## Crystals of the CsCl type: Fermi velocity and mean nearest-neighbour distance

We use CP2K 2026.2 with rev-vdW-DF2 to calculate the Fermi velocity and mean nearest-neighbour distance of 20 crystals of the CsCl type. The table shows the results.

| crystal | mean Fermi velocity (×10⁵ m/s) | mean nearest-neighbour distance (Å) |
|---|---|---|
| AlRu | 5.47 | 2.60 |
| ScAl | 4.45 | 2.92 |
| TiTa | 3.76 | 2.82 |
| ScZn | 3.27 | 2.89 |
| GaPd | 8.97 | 2.69 |
| ScAg | 4.36 | 2.96 |
| TiRu | 7.20 | 2.66 |
| AgW | 3.80 | 2.78 |
| HfRu | 7.04 | 2.80 |
| ScRu | 5.18 | 2.77 |
| ZrRu | 6.80 | 2.83 |
| AlNi | 7.41 | 2.50 |
| YZn | 2.97 | 3.08 |
| AlIr | 4.46 | 2.61 |
| GaRu | 4.55 | 2.62 |
| InSn | 12.52 | 3.33 |
| InPd | 9.27 | 2.85 |
| ScCu | 4.89 | 2.80 |
| CaHg | 7.54 | 3.27 |
| AlRh | 5.46 | 2.60 |

In this table, the mean nearest-neighbour distance and the Fermi velocity show no clear relation.